The unnamed code was used to compute the Young's modulus and elastic constant C11 of 14 crystals that contain tungsten with PBE. The table collects the results.

```
crystal  structure  Young's modulus (GPa)  C11 (GPa)
W2MoN3      I4/mmm                  438.9      653.0
ReWO6       P4/mmm                  323.8      621.6
WSi2        P6_422                  363.2      423.5
WC        wurtzite                  180.2      336.8
WO2         rutile                  389.0      429.8
TaW6Mo        R-3m                  363.4      468.7
WSi3C4        P3m1                  359.3      447.2
TaWS8         P422                  103.6      128.0
CsLiWO4      F-43m                   32.7       40.8
WN         WC type                  432.3      641.9
Tl2WCl6      Fm-3m                   13.7       18.0
HfWSi2       P-6m2                  195.2      209.6
WC          P6_3mc                   95.7      288.9
SrWO4     I4_1/amd                   58.9      112.5
```

The Young's modulus and the elastic constant C11 tend to rise together. Where the Young's modulus is higher, the elastic constant C11 is usually higher too. WO2 and ReWO6 go against the trend. The Young's modulus is 389.0 GPa for WO2 and 323.8 GPa for ReWO6. But the elastic constant C11 is 429.8 GPa for WO2 and 621.6 GPa for ReWO6, so it is lower for WO2.